**Calculated minimum optical phonon frequency, volume per atom and bulk modulus for crystals that contain aluminium**

Using UPET and PET-OMAD-S, I worked out the minimum optical phonon frequency, volume per atom and bulk modulus of 15 crystals that contain aluminium. The results are gathered in the table.

```
crystal	structure	min. optical phonon at Γ (cm⁻¹)	volume per atom (Å³)	bulk modulus (GPa)
RbLaAl2As2	Pm	53	31.819	25.6
Al2GaSb3	P3m1	43	28.932	47.9
AlGa3Sb4	R3m	36	28.664	48.3
Li2AlGaSe4	I-4	69	22.942	37.7
Al4GaAs2P3	R3m	50	21.359	75.9
Al2CdPt	P-3m1	47	20.545	58.0
Al5BP6	Cm	97	18.830	89.0
MgAl4	C2/m	141	17.258	71.2
Al2Ga2SbN3	Pm	78	15.352	73.9
Al5Ru	Pmmm	126	14.881	115.8
AlCu6Pb	Pmm2	82	13.396	110.7
Al2CuRh	Heusler	126	13.021	155.9
Y2Al3Ga3N8	Pm	94	11.977	157.5
LaSc6AlN8	C2/m	-240	11.743	184.1
YAl4N5	Immm	-215	9.651	218.0
```

If I sort the table by volume per atom, RbLaAl2As2 comes out on top at 31.819 Å³ and YAl4N5 at the bottom at 9.651 Å³. The bulk modulus and the volume per atom largely move against each other: the higher the one, the smaller the other, as a rule. Al4GaAs2P3 and MgAl4 break the pattern. With 75.9 GPa, Al4GaAs2P3 has the higher bulk modulus (against 71.2 GPa for MgAl4), while its volume per atom of 21.359 Å³ is larger than the 17.258 Å³ of MgAl4. A further case is Al5BP6 compared with Al2Ga2SbN3. Here Al5BP6 has the higher bulk modulus (89.0 GPa, against 73.9 GPa for Al2Ga2SbN3), and still its volume per atom of 18.830 Å³ is larger than the 15.352 Å³ I obtained for Al2Ga2SbN3. The 4 crystals that contain nitrogen have a mean volume per atom of 12.181 Å³, the others one of 21.059 Å³. Any minus sign in the phonon column should be read as an imaginary frequency, and I take it as a sign that the structure is unstable in this form.